Calculated distance to the site's neighbours, maximum gap near the Fermi level and change in volume per atom for point defects in crystals that contain lead

This table covers 7 point defects in crystals that contain lead and gives distance to the site's neighbours, maximum gap near the Fermi level and change in volume per atom for each. The values come from r2SCAN+rVV10 calculations run in VASP.

```
crystal	crystal structure	defect	mean distance to neighbours (Å)	max. gap near the Fermi level (eV)	change in volume (%)
PbSe	rock salt	25% I	3.22	0.6	7.59
PbSb2Te4	R-3m	Br-doped, cell of 28 atoms	3.06	0.5	0.20
SnPbTe2	Amm2	Al-doped, cell of 24 atoms	2.80	0.4	-0.76
HgPbS2	R3m	7.14% As	2.61	0.8	0.30
ZrTi2Pb3O9	Pmm2	Sb-doped, cell of 30 atoms	2.55	2.7	-1.20
ZnPbS2	R3m	F-doped, cell of 28 atoms	2.22	1.1	-1.40
PbO	P4/nmm	In-doped, cell of 32 atoms	2.19	0.9	-0.89
```

Where the maximum gap near the Fermi level is larger, the distance to the site's neighbours is mostly smaller. One exception is PbSe with 25% I. Its maximum gap near the Fermi level is larger than that of Al-doped SnPbTe2, 0.6 eV against 0.4 eV. Yet its distance to the site's neighbours is larger, 3.22 Å against 2.80 Å. The maximum gap near the Fermi level ranges from 0.4 eV for Al-doped SnPbTe2 to 2.7 eV for Sb-doped ZrTi2Pb3O9.